### Change in volume per atom and distance to the site's neighbours for a set of copper-doped crystals

For 12 copper-doped crystals we tabulate the change in volume per atom and distance to the site's neighbours. These are computed results, obtained with PBEsol using the unnamed plane-wave code.

```
crystal,crystal structure,defect,change in volume (%),mean distance to neighbours (Å)
BaNiO3,P6_3mc,"Cu-doped, cell of 30 atoms",0.43,1.928
InAg3,Cu3Au type,"Cu-doped, cell of 32 atoms",-0.87,2.878
Pt2SiGe,Pmc2_1,"Cu-doped, cell of 32 atoms",-0.64,2.665
Ga3Pt2,P-3m1,"Cu-doped, cell of 30 atoms",-0.47,2.680
BiFeO3,R3c,"Cu-doped, cell of 40 atoms",-0.95,2.064
SnTe,rock salt,"Cu-doped, cell of 32 atoms",-0.55,2.940
LiTaO3,R3c,"Cu-doped, cell of 70 atoms",0.34,2.407
GaP,zinc blende,"Cu-doped, cell of 54 atoms",-0.65,2.259
CdTe,zinc blende,"Cu-doped, cell of 32 atoms",-2.28,2.559
MnCo7,R-3m,"Cu-doped, cell of 32 atoms",0.19,2.434
Ag2HgSiTe2Se2,C2,"Cu-doped, cell of 32 atoms",-2.17,2.525
ZnAg2SiS4,Pc,"Cu-doped, cell of 32 atoms",-0.88,2.265
```

Of the crystals listed, Cu-doped BaNiO3 has the largest change in volume per atom (0.43 %) and Cu-doped CdTe the smallest (-2.28 %). We find no clear pattern linking the change in volume per atom to the distance to the site's neighbours in this set. Of the crystals in the table, 3 contain tellurium. Their change in volume per atom averages -1.67 %, against -0.39 % for the others.